## Crystals of two elements: calculated Poisson's ratio, elastic constant C44 and longitudinal speed of sound

Below are 9 crystals of two elements. Their Poisson's ratio, elastic constant C44 and longitudinal speed of sound come from revTPSS calculations carried out in VASP 6.6.1.

```json
[
  {"crystal": "ScN", "structure": "rock salt", "Poisson's ratio": 0.185, "C44 (GPa)": 166, "longitudinal speed of sound (km/s)": 10.026},
  {"crystal": "AlNi", "structure": "CsCl type", "Poisson's ratio": 0.300, "C44 (GPa)": 135, "longitudinal speed of sound (km/s)": 6.824},
  {"crystal": "Si3Sn", "structure": "P-4m2", "Poisson's ratio": 0.247, "C44 (GPa)": 55, "longitudinal speed of sound (km/s)": 6.160},
  {"crystal": "CuI", "structure": "zinc blende", "Poisson's ratio": 0.356, "C44 (GPa)": 20, "longitudinal speed of sound (km/s)": 3.262},
  {"crystal": "Si3Ge", "structure": "P-4m2", "Poisson's ratio": 0.224, "C44 (GPa)": 71, "longitudinal speed of sound (km/s)": 7.287},
  {"crystal": "ScBi", "structure": "rock salt", "Poisson's ratio": 0.276, "C44 (GPa)": 20, "longitudinal speed of sound (km/s)": 3.684},
  {"crystal": "InAs", "structure": "zinc blende", "Poisson's ratio": 0.299, "C44 (GPa)": 33, "longitudinal speed of sound (km/s)": 3.971},
  {"crystal": "BeNi", "structure": "CsCl type", "Poisson's ratio": 0.274, "C44 (GPa)": 156, "longitudinal speed of sound (km/s)": 7.191},
  {"crystal": "Sn3As4", "structure": "P-43m", "Poisson's ratio": 0.266, "C44 (GPa)": 30, "longitudinal speed of sound (km/s)": 3.545}
]
```

With longitudinal speeds of sound of 7.287 km/s and 7.191 km/s, Si3Ge and BeNi are almost equal in this respect. Their elastic constants C44, 71 GPa and 156 GPa, are not. A higher longitudinal speed of sound tends to go with a higher elastic constant C44 in this table. Si3Ge and AlNi go against this tendency: Si3Ge has the higher longitudinal speed of sound (7.287 km/s against 6.824 km/s), yet its elastic constant C44, 71 GPa, is lower than that of AlNi, 135 GPa.